### Crystals that contain tin, calculated minimum direct gaps

The minimum direct gaps below were calculated for 13 crystals that contain tin with PBE, using FLEUR MaX-R8.1. Structures were relaxed beforehand with rev-vdW-DF2. Mean atomic mass comes from the formula, not from the calculations.

\begin{tabular}{lrrr}
\hline
crystal & structure & minimum direct gap (eV) & mean atomic mass (u) \\
\hline
SrSnI2Br2 & R3m & 2.24 & 103 \\
SnPbI2Br2 & R3m & 2.10 & 123 \\
Ge3SnI8 & P-6m2 & 1.94 & 113 \\
SnPbO2 & P4mm & 1.86 & 89 \\
SnPbO2 & P4/nmm & 1.71 & 89 \\
GeSn3O4 & Cm & 1.70 & 62 \\
CdSn3O4 & C2/m & 1.10 & 67 \\
Ge3SnSe4 & Pm & 0.81 & 82 \\
SnSe2 & CdI2 type & 0.80 & 92 \\
SnPb4Te4S & R3m & 0.53 & 149 \\
Ge2Sn2Te3Se & Pm & 0.39 & 106 \\
SnBi4Te7 & P-3m1 & 0.34 & 154 \\
SnSe & Cmcm & 0.30 & 99 \\
\hline
\end{tabular}

Minimum direct gap ranges from 0.30 eV for SnSe to 2.24 eV for SrSnI2Br2. Minimum direct gap and mean atomic mass are not clearly related in these data. The 3 crystals that contain iodine have a mean minimum direct gap of 2.09 eV. The others average 0.95 eV.